## Mean nearest-neighbour distance and surface energy, computed for films that contain ruthenium

UPET 0.3.1 calculations with PET-OMat-S supplied the mean nearest-neighbour distance and surface energy of the 10 films that contain ruthenium tabulated below.

| crystal | crystal structure | film | mean nearest-neighbour distance (Å) | surface energy (J/m²) |
|---|---|---|---|---|
| RuAs2(100) | Pnnm | 11.0 Å | 2.42 | 1.8 |
| TaNbRu2(110) | P4/mmm | 6.5 Å | 2.66 | 2.4 |
| NiRu3(110) | Pmmm | 4.3 Å | 2.51 | 2.1 |
| TiRuTe(110) | half-Heusler | 8.6 Å | 2.52 | 1.2 |
| CoRuSi2(001) | P2_1 | 9.1 Å | 2.34 | 1.9 |
| RuTe2(010) | Pnnm | 9.6 Å | 2.60 | 0.8 |
| Al3Ru2(001) | I4/mmm | 7.2 Å | 2.54 | 1.2 |
| NiRu(110) | P4/mmm | 10.9 Å | 2.52 | 2.5 |
| Ni3Ru(100) | Pmmn | 8.2 Å | 2.49 | 2.0 |
| ZrRuN2(11-20) | R-3m | 6.6 Å | 2.11 | 2.4 |

Sorting the table by surface energy does not bring the mean nearest-neighbour distances into any clear order. Averaged over the 3 crystals that contain nickel, the surface energy is 2.2 J/m², against 1.7 J/m² for the rest. NiRu(110) shows the highest surface energy in the table (2.5 J/m²), while RuTe2(010) shows the lowest (0.8 J/m²).